### Density of states near the Fermi level and distance to the site's neighbours of point defects in crystals that contain silicon

The table lists the density of states near the Fermi level and distance to the site's neighbours of 13 point defects in crystals that contain silicon, calculated with optB88-vdW in CP2K 2026.2.

```
crystal	crystal structure	defect	DOS within 0.4 eV of the Fermi level (states/eV per atom)	mean distance to neighbours (Å)
Si9GeC2	Cm	In-doped, cell of 24 atoms	0.178	2.20
CoSi2	fluorite	Rh-doped, cell of 24 atoms	0.381	2.37
Si3Pb	P-4m2	In-doped, cell of 32 atoms	0.194	2.59
SiGeSn2	Pmm2	25% As, +0.5% biaxial strain in the (001) plane	0.320	2.66
Ni4Pt3SiGe3	P3m1	11.1% Sb	0.411	2.68
HfTiSi4	Amm2	5% Ga	0.255	2.69
TaWSi4	C2/m	25% Nb	0.256	2.69
TaWMo2Si8	Pmmm	6.25% In	0.270	2.76
ZrTiSi4	F222	16.7% W	0.338	2.78
PtSi	Pnma	25% Ag	0.316	2.79
NbSi2	P6_422	16.7% As	0.320	2.92
Ti3PdSi4	Pm	25% Bi	0.610	2.98
CaIn2Si2	P4mm	16.7% La	0.237	3.31
```

Knowing the distance to the site's neighbours says little here about the density of states near the Fermi level.